Calculations with PBE+D3(BJ) in SIESTA gave the gap between filled and empty levels and maximum atomic spin moment listed here. The table holds 10 point defects in crystals that contain aluminium. These calculations start from structures relaxed with PBE.

| crystal | crystal structure | defect | gap between filled and empty levels (eV) | max. spin moment of an atom (μB) |
|---|---|---|---|---|
| AlInO3 | R3c | Al vacancy, cell of 39 atoms | 0.00 | 0.36 |
| Al2O3 | C2/m | 8.33% Ge | 0.00 | 0.33 |
| GaAlN2 | Cm | Al vacancy (site 1 of 3), cell of 35 atoms | 0.15 | 0.57 |
| AlGaIn2N4 | Pm | Ga vacancy, cell of 31 atoms | 0.07 | 0.58 |
| Al2Ga3InN6 | P3m1 | Ga vacancy (site 2 of 3), cell of 35 atoms | 0.03 | 0.72 |
| AlInS3 | R32 | Zn-doped, cell of 30 atoms | 0.00 | 0.12 |
| AlF3 | Cmcm | Al vacancy (site 2 of 2), cell of 23 atoms | 0.00 | 0.50 |
| AlGaInN3 | P3m1 | N interstitial, cell of 37 atoms | 0.43 | 0.52 |
| Al4GaN5 | C2/m | N interstitial, cell of 31 atoms | 0.02 | 0.28 |
| MgZnAl4O8 | F-43m | Al vacancy, cell of 27 atoms | 0.00 | 0.44 |

Crystals with a larger maximum atomic spin moment mostly have a larger gap between filled and empty levels as well. The Ga vacancy in Al2Ga3InN6 and the N interstitial in AlGaInN3 are one exception. The maximum atomic spin moment of the Ga vacancy in Al2Ga3InN6 is larger (0.72 μB against 0.52 μB). But its gap between filled and empty levels is smaller (0.03 eV against 0.43 eV). Split the table in two. The 5 crystals that contain gallium have a mean gap between filled and empty levels of 0.14 eV. The rest have a mean of 0.00 eV.